Calculated effective hole mass, band gap, formation energy and volume per atom for crystals that contain selenium

This data set lists the effective hole mass, band gap, formation energy and volume per atom of 16 crystals that contain selenium, all calculated with r2SCAN+D3(BJ) in VASP.

| crystal | structure | hole mass (mₑ) | band gap (eV) | formation energy (eV/atom) | volume per atom (Å³) |
|---|---|---|---|---|---|
| BiSbTe2Se | C2 | 0.409 | 0.3 | -0.15 | 32.4 |
| Bi2Te2Se | R-3m | 0.180 | 0.5 | -0.34 | 32.9 |
| W2MoTe3Se3 | Cm | 1.182 | 0.9 | -0.38 | 22.9 |
| Bi4TeSe3S2 | Cm | 0.256 | 0.6 | -0.43 | 29.0 |
| Ga4Te3Se | P-6m2 | 0.175 | 0.3 | -0.46 | 28.9 |
| InSe | R3m | 0.221 | 0.8 | -0.66 | 29.5 |
| Al2Ga6TeSe7 | P3m1 | 0.282 | 0.8 | -0.67 | 25.3 |
| In2SeS | Cm | 0.376 | 1.5 | -0.69 | 25.4 |
| TiSn3Se4S4 | P-3m1 | 0.549 | 0.5 | -0.71 | 23.7 |
| Mo4SeS7 | Cm | 0.753 | 0.9 | -1.02 | 18.2 |
| ScSbSe3 | R3m | 0.695 | 1.1 | -1.10 | 25.4 |
| Hf2SnSe4S2 | Cm | 0.455 | 0.8 | -1.23 | 24.7 |
| Hf2TeSeS2 | P-1 | 0.318 | 0.6 | -1.58 | 25.5 |
| ZrHf2Se4S2 | Cm | 0.306 | 0.9 | -1.67 | 24.3 |
| Hf3Se2S4 | P-1 | 0.748 | 1.1 | -1.78 | 23.3 |
| Hf3SeS5 | R3 | 0.751 | 1.3 | -1.84 | 22.7 |

Looking at the volume per atom and the effective hole mass side by side, one tends to fall as the other rises. BiSbTe2Se and Al2Ga6TeSe7 go against this tendency. The volume per atom of BiSbTe2Se (32.4 Å³) is larger than that of Al2Ga6TeSe7 (25.3 Å³), yet its effective hole mass (0.409 mₑ) is larger than the effective hole mass of Al2Ga6TeSe7 (0.282 mₑ).